In the table that follows, 13 films with (110) faces are listed together with their work function and density of states near the Fermi level. These values were not measured but calculated, with PBEsol in VASP.

```
crystal            crystal structure                     film  work function (eV)  DOS within 0.2 eV of the Fermi level (states/eV per atom)
Al6Ni5Cu4Ru5(110)                  –  10 Å, Cu at the surface                 5.0                                                      0.789
NiPtSiGe(110)                   P4mm                    7.1 Å                 5.0                                                      0.365
Al4Co2NiPt(110)               P4/mmm                    6.0 Å                 4.9                                                      0.737
CoNiSiGe(110)                   Pmm2                    4.4 Å                 4.9                                                      0.920
Ti4Al6Ni5Ru5(110)                  –  10 Å, Ti at the surface                 4.8                                                      0.656
AlPd(110)                  CsCl type                    8.6 Å                 4.8                                                      0.398
Al5Ni7Ge2(110)                     –  14 Å, Ge at the surface                 4.8                                                      0.433
Ta5CoMo4(110)                      –   9 Å, Co at the surface                 4.7                                                      0.842
GaInPt(110)             half-Heusler                    6.5 Å                 4.5                                                      0.612
Cu(110)                          fcc                    6.3 Å                 4.5                                                      0.281
NiAu2Sn3(110)                      –  15 Å, Ni at the surface                 4.3                                                      0.530
TiIn(110)                     P4/mmm                    8.4 Å                 4.1                                                      1.237
MgZrGaRu(110)                  F-43m                    9.1 Å                 3.6                                                      0.678
```

No clear relation between the density of states near the Fermi level and the work function appeared in this table. The values of the density of states near the Fermi level spanned the range between Cu(110), with 0.281 states/eV per atom, and TiIn(110), with 1.237 states/eV per atom.